**Calculated maximum gap near the Fermi level, change in volume per atom and distance to the site's neighbours of point defects in crystals that contain selenium**

The table lists the maximum gap near the Fermi level, change in volume per atom and distance to the site's neighbours of 10 point defects in crystals that contain selenium. We calculate all values with PBEsol in VASP.

| crystal | crystal structure | defect | max. gap near the Fermi level (eV) | change in volume (%) | mean distance to neighbours (Å) |
|---|---|---|---|---|---|
| Na2Li2TeSe | R3m | 7.14% Zn | 2.0 | -0.905 | 3.0877 |
| Zn3SeS2 | Imm2 | Al-doped, cell of 30 atoms | 1.7 | 1.835 | 2.3546 |
| Mg4Te3Se | P-4m2 | As-doped, cell of 32 atoms | 1.6 | 0.186 | 2.6247 |
| Zn3Se2S | P3m1 | P-doped, cell of 24 atoms | 1.4 | 0.038 | 2.3074 |
| In2Se3 | P6_1 | Cl-doped, cell of 30 atoms | 0.8 | -1.941 | 2.8031 |
| MgCd4Te2Se3 | Cm | Li-doped, cell of 30 atoms | 0.8 | -1.455 | 2.5810 |
| Zn2Cd2SeS3 | P3m1 | Hg-doped, cell of 32 atoms | 0.6 | 1.724 | 2.5528 |
| Cd4Se3S | P-43m | Ga-doped, cell of 32 atoms | 0.5 | -0.198 | 2.4381 |
| Cd3Te2Se | Imm2 | 10% Sb | 0.3 | -0.301 | 2.7344 |
| Pb5Te4Se | I4/mmm | 20% Sb | 0.2 | -1.903 | 3.1253 |

Of all entries, Pb5Te4Se with 20% Sb shows the largest distance to the site's neighbours, at 3.1253 Å, while P-doped Zn3Se2S shows the smallest distance to the site's neighbours, at 2.3074 Å. A larger change in volume per atom mostly goes with a smaller distance to the site's neighbours in this set. One exception is As-doped Mg4Te3Se: its change in volume per atom is larger than that of Ga-doped Cd4Se3S (0.186 % against -0.198 %), yet its distance to the site's neighbours is larger (2.6247 Å against 2.4381 Å). We split the table into the 4 crystals that contain sulfur and the others. Their mean distance to the site's neighbours is 2.4132 Å and 2.8260 Å, respectively.